**Calculated effective electron mass and minimum direct gap of crystals that contain lutetium**

For 6 crystals that contain lutetium, the effective electron mass and minimum direct gap were calculated with AM05 in VASP and are given below. Structure relaxation was done separately, with PBE, before these calculations. The column for mean atomic mass is derived from the formula alone.

| crystal | structure | electron mass (mₑ) | mean atomic mass (u) | minimum direct gap (eV) |
|---|---|---|---|---|
| LuYSc2O6 | P4/mmm | 0.5 | 44.98 | 2.453 |
| LuGaO3 | Imm2 | 0.3 | 58.54 | 3.018 |
| Lu2Si3N4O3 | P-42_1m | 0.5 | 44.85 | 3.256 |
| LuYAl2O6 | P4/mmm | 0.5 | 41.38 | 3.535 |
| LuYAl2O6 | P-3m1 | 0.4 | 41.38 | 3.822 |
| LuYAl2O6 | Imm2 | 0.8 | 41.38 | 4.455 |

LuYAl2O6 (Imm2) marks the upper end of the minimum direct gap range with 4.455 eV, and LuYSc2O6 the lower end with 2.453 eV. Where the mean atomic mass is higher, the minimum direct gap is usually smaller.

LuGaO3 and LuYSc2O6 do not follow this: LuGaO3 has the higher mean atomic mass (58.54 u against 44.98 u), but its minimum direct gap is larger (3.018 eV against 2.453 eV). For LuYSc2O6 and Lu2Si3N4O3 the mean atomic mass nearly matches (44.98 u, 44.85 u), while the minimum direct gap clearly does not (2.453 eV, 3.256 eV). The 3 crystals that contain aluminium have a mean minimum direct gap of 3.937 eV. For the others, the mean is 2.909 eV.